### Crystals that contain aluminium: band gaps

The band gaps given here for 15 crystals that contain aluminium are computed values. They come from LDA calculations carried out with SIESTA. Structural relaxation was done separately, using PBE. The mean atomic mass is derived from the formula of each crystal. It is not an output of the calculations. LDA usually underestimates band gaps compared with measurement.

| crystal | mean atomic mass (u) | band gap (eV) |
|---|---|---|
| Ti3Al5 (P4/mmm) | 34.81 | 0.00 |
| Al4CuPd (P4/mmm) | 46.32 | 0.00 |
| Al3FeCo4 (Im-3m) | 46.57 | 0.00 |
| Nb4AlC3 (P6_3/mmc) | 54.33 | 0.00 |
| AlGa3Sb4 (P3m1) | 90.40 | 0.00 |
| Al3NiRu2 (Pmmm) | 56.96 | 0.00 |
| YSc2Al2N5 (R3m) | 30.28 | 0.25 |
| Li2AlAgN2 (Pmn2_1) | 29.46 | 0.32 |
| Sr4TaNbAl2O12 (I4/mmm) | 43.51 | 0.67 |
| YScAl2N4 (Pmm2) | 30.48 | 0.70 |
| Ga3AlN4 (C2/m) | 36.52 | 0.74 |
| ScAlGa2N4 (P4mm) | 33.43 | 0.75 |
| AlInB2N4 (R3m) | 27.43 | 0.96 |
| TaAlO4 (Cmmm) | 45.32 | 1.59 |
| NaAlSiO4 (P6_3) | 20.29 | 3.89 |

- Splitting the table helps here. The 3 crystals that contain oxygen average 2.05 eV in band gap, and the rest average 0.31 eV.
- In this table, the band gap mostly falls as the mean atomic mass rises. A few crystals may depart from this.
- TaAlO4 and YSc2Al2N5 run against this trend. TaAlO4 has the higher mean atomic mass (45.32 u against 30.28 u). Yet its band gap is larger, at 1.59 eV against 0.25 eV.